# Mean nearest-neighbour distance and formation energy across crystals of space group Cmmm, calculated values

The table below lists the mean nearest-neighbour distance and formation energy of 9 crystals of space group Cmmm, which I calculated with r2SCAN in the unnamed code. Mean atomic mass is fixed by the formula, so it is not a result of these calculations.

| crystal | mean nearest-neighbour distance (Å) | formation energy (eV/atom) | mean atomic mass (u) |
|---|---|---|---|
| TaMo3 | 2.720 | −0.07 | 117.20 |
| Al3Pd5 | 2.570 | −0.81 | 76.63 |
| TaBiO4 | 2.039 | −2.23 | 75.65 |
| FeNi6Pt | 2.477 | −0.09 | 75.39 |
| ZrSn2Pb3O9 | 2.173 | −1.93 | 72.95 |
| V5In | 2.508 | 0.02 | 61.59 |
| Al6CoRh2Ru3 | 2.544 | −0.85 | 60.82 |
| VNi3Si8 | 2.335 | −0.22 | 37.64 |
| SbPO4 | 1.786 | −1.34 | 36.12 |

Sorting the table by formation energy puts most crystals in a similar order by mean nearest-neighbour distance, so a higher formation energy usually means a larger mean nearest-neighbour distance. One exception is FeNi6Pt: its formation energy is higher than that of Al3Pd5 (−0.09 eV/atom against −0.81 eV/atom), yet its mean nearest-neighbour distance is smaller (2.477 Å against 2.570 Å). The mean nearest-neighbour distance ranges from 1.786 Å for SbPO4 to 2.720 Å for TaMo3.